### Results for crystals of four elements: band gap, effective electron mass and formation energy

The table lists 12 crystals of four elements with their band gap, effective electron mass and formation energy. All values were calculated with r2SCAN in GPAW 26.7.0.

| crystal | band gap (eV) | electron mass (mₑ) | formation energy (eV/atom) |
|---|---|---|---|
| ZnCdHgSe3 (Cm) | 0.60 | 0.06 | −0.620 |
| Na2PdI2Br4 (I4/mmm) | 0.32 | 0.11 | −0.939 |
| Rb3KSn2I12 (P1) | 1.01 | 0.61 | −1.186 |
| ZnSnPbCl6 (P312) | 1.94 | 0.35 | −1.189 |
| CsPbI2Cl (P4/mmm) | 1.73 | 0.19 | −1.461 |
| Mg2ZnCd5O8 (Pm) | 0.62 | 0.17 | −1.606 |
| Zn2PHO5 (P-1) | 4.02 | 0.42 | −1.881 |
| HfSiSn2O8 (Pmmm) | 2.41 | 0.32 | −2.415 |
| ZrSi2GeO8 (P3m1) | 4.83 | 0.65 | −2.635 |
| NaScW2O8 (I-4) | 3.66 | 2.18 | −2.651 |
| Mg2ZrTiO6 (P4/mmm) | 1.34 | 0.33 | −2.714 |
| SrHfAl2O6 (R32) | 4.32 | 0.73 | −3.247 |

ZnCdHgSe3 has the highest formation energy in the table, −0.620 eV/atom. SrHfAl2O6 has the lowest, −3.247 eV/atom. In general, a higher formation energy goes with a smaller band gap.

Compare Zn2PHO5 with Mg2ZrTiO6. The formation energy is −1.881 eV/atom for Zn2PHO5 and −2.714 eV/atom for Mg2ZrTiO6. The band gap is 4.02 eV for Zn2PHO5 and 1.34 eV for Mg2ZrTiO6, so it is larger for the crystal with the higher formation energy. The mean formation energy is −2.450 eV/atom for the 7 crystals that contain oxygen, and −1.079 eV/atom for the others.